Table of calculated band gap and density: crystals that contain tellurium

Below are 12 crystals that contain tellurium, each with its band gap and density as calculated with r2SCAN in the unnamed plane-wave code.

| crystal | band gap (eV) | density (g/cm³) |
|---|---|---|
| PdTe (P4_2/m) | 0.0 | 7.9 |
| Zn5Cd2Te7 (R3m) | 1.4 | 5.6 |
| HfTe2 (Fd-3m) | 0.0 | 7.5 |
| Cd4PbTe5 (C2/m) | 0.0 | 7.3 |
| SrCuTeF (P4/nmm) | 1.8 | 6.0 |
| MgBe3Te4 (P-43m) | 2.5 | 4.6 |
| Cd4TeSe3 (P3m1) | 0.6 | 5.6 |
| Mg4Te3S (Cm) | 2.5 | 3.5 |
| In2TeSe (P4/mmm) | 0.0 | 6.5 |
| Zn2Cd4TeS5 (C2) | 1.4 | 4.9 |
| Mg4CdHg5Te10 (C2) | 0.8 | 5.9 |
| HfSnTe4 (Imma) | 0.0 | 6.7 |

- The highest density belongs to PdTe (7.9 g/cm³), the lowest to Mg4Te3S (3.5 g/cm³).
- Crystals with a higher density mostly have a smaller band gap.
- Counter to this tendency, the band gap of SrCuTeF (1.8 eV) is larger than that of Cd4TeSe3 (0.6 eV), even though the density of SrCuTeF is higher (6.0 g/cm³ vs 5.6 g/cm³).
- Among the 3 crystals that contain magnesium, the mean density is 4.7 g/cm³, against 6.4 g/cm³ for all other entries.